### Computed change in volume per atom, distance to the site's neighbours and maximum gap near the Fermi level for a set of point defects in crystals that contain hafnium

The following table contains calculated values of change in volume per atom, distance to the site's neighbours and maximum gap near the Fermi level for 13 point defects in crystals that contain hafnium. The calculations were carried out in VASP with PBEsol.

```
crystal,crystal structure,defect,change in volume (%),mean distance to neighbours (Å),max. gap near the Fermi level (eV)
ZrHfO4,P-4m2,12.5% Y,1.093,2.25,4.218
Zr3HfO8,P-4m2,16.7% La,4.598,2.34,3.908
HfO2,P2_1/c,12.5% F,3.079,2.33,3.477
Ba2ZrHfO6,P4/mmm,12.5% K,-0.152,3.00,3.356
ZrHfGe2O8,I-4,"Bi-doped, cell of 24 atoms",5.598,2.10,2.244
HfGeO4,Cmmm,"25% F, −0.8% biaxial strain in the (010) plane",-0.052,2.08,2.074
HfTiPb2O6,R3m,25% Ag,-2.962,2.24,2.018
ZrHf2TiO8,Pm,12.5% N,1.047,2.42,1.746
HfTi3O8,Cmmm,6.25% N,0.924,2.02,1.571
ZrHfTiGeO8,Pm,6.25% N,0.761,2.05,1.046
Hf2NiPtGe2,R3m,"Al-doped, cell of 24 atoms",0.370,2.57,0.690
HfZnCu2Se4,I-4,"In-doped, cell of 32 atoms",1.737,2.71,0.600
HfSnO4,I4_1md,12.5% N,2.058,2.14,0.595
```

If the maximum gap near the Fermi level and the change in volume per atom of the crystals are compared, no clear pattern is found. A mean change in volume per atom of -0.058 % is found for the 4 crystals that contain titanium, and one of 2.037 % for all the others. The smallest change in volume per atom in this set, -2.962 %, belongs to HfTiPb2O6 with 25% Ag, and the largest change in volume per atom, 5.598 %, belongs to Bi-doped ZrHfGe2O8.